# Calculated density, volume per atom and lattice parameter c for crystals of space group Cm that contain ruthenium

The table below lists the density, volume per atom and lattice parameter c of 6 crystals of space group Cm that contain ruthenium, calculated with PBEsol in Quantum ESPRESSO. We did not compute the mean atomic mass. It was obtained from the chemical formula.

```
crystal      density (g/cm³)  volume per atom (Å³)  mean atomic mass (u)  c (Å)
NiPtRu2                14.45                13.099                 114.0   4.59
CoNiRu                 10.54                11.481                  72.9   5.06
Co3RuSi2Ge2             7.79                12.770                  59.9   4.92
Al6Co2RhRu3             7.55                12.569                  57.2   6.56
RuTeS                   7.26                19.867                  86.9   5.17
CoNi2RuSi8              5.25                13.237                  41.8   6.66
```

Crystals with a larger lattice parameter c mostly had a lower density, though not in every case. Comparing CoNiRu with Co3RuSi2Ge2 gave an exception. CoNiRu had a larger lattice parameter c, 5.06 Å against 4.92 Å, and still a density that was higher, 10.54 g/cm³ against 7.79 g/cm³. CoNi2RuSi8 came out with the largest lattice parameter c, 6.66 Å, while NiPtRu2 had the smallest lattice parameter c, 4.59 Å.

The calculations did not establish that every crystal here can be made. Several are so far only on paper.